# Distance to the site's neighbours, substitution energy and change in volume per atom of point defects in crystals that contain sulfur

Calculated values of distance to the site's neighbours, substitution energy and change in volume per atom are given for 12 point defects in crystals that contain sulfur. The calculations used PET-OMat-S in UPET.

| crystal | crystal structure | defect | mean distance to neighbours (Å) | substitution energy (eV) | change in volume (%) |
|---|---|---|---|---|---|
| CoNi2S4 | I4_1/amd | Bi-doped, cell of 28 atoms | 2.588 | 2.29 | 8.9 |
| Cu3AsS4 | Pmn2_1 | Hg-doped, cell of 32 atoms | 2.579 | 0.81 | 3.0 |
| PdS2 | Pa-3 | Te-doped, cell of 24 atoms | 2.416 | 0.26 | 2.9 |
| Li2S | Immm | Bi-doped, +3.6% biaxial strain in the (110) plane, cell of 24 atoms | 2.724 | 4.41 | 2.6 |
| Ga2S3 | Cc | Hg-doped, cell of 40 atoms | 2.571 | 2.09 | 1.2 |
| ZnHgS2 | P3m1 | As-doped, cell of 36 atoms | 2.521 | 1.47 | 0.9 |
| Sc2S3 | C2/m | Se-doped, cell of 30 atoms | 2.689 | 0.41 | 0.7 |
| Y4Te4SeS | Imm2 | Bi-doped, cell of 30 atoms | 3.208 | 2.26 | 0.4 |
| CdHgS2 | P3m1 | P-doped, cell of 36 atoms | 2.479 | 1.20 | 0.1 |
| MgZn2CdS4 | R3m | Al-doped, cell of 32 atoms | 2.320 | 0.00 | -0.1 |
| NiSbS | P2_13 | Fe-doped, cell of 24 atoms | 2.405 | 0.14 | -1.1 |
| Cu3SbS4 | I-42m | W-doped, cell of 32 atoms | 2.261 | -0.65 | -1.3 |

The largest distance to the site's neighbours belongs to Bi-doped Y4Te4SeS and the smallest distance to the site's neighbours to W-doped Cu3SbS4. As a tendency, a higher substitution energy goes with a larger distance to the site's neighbours. Hg-doped Ga2S3 and Se-doped Sc2S3 run against this: Hg-doped Ga2S3 has the higher substitution energy (2.09 eV against 0.41 eV), yet its distance to the site's neighbours is smaller, 2.571 Å against 2.689 Å. All defects are neutral. Their energies refer to atoms exchanged with the pure elements.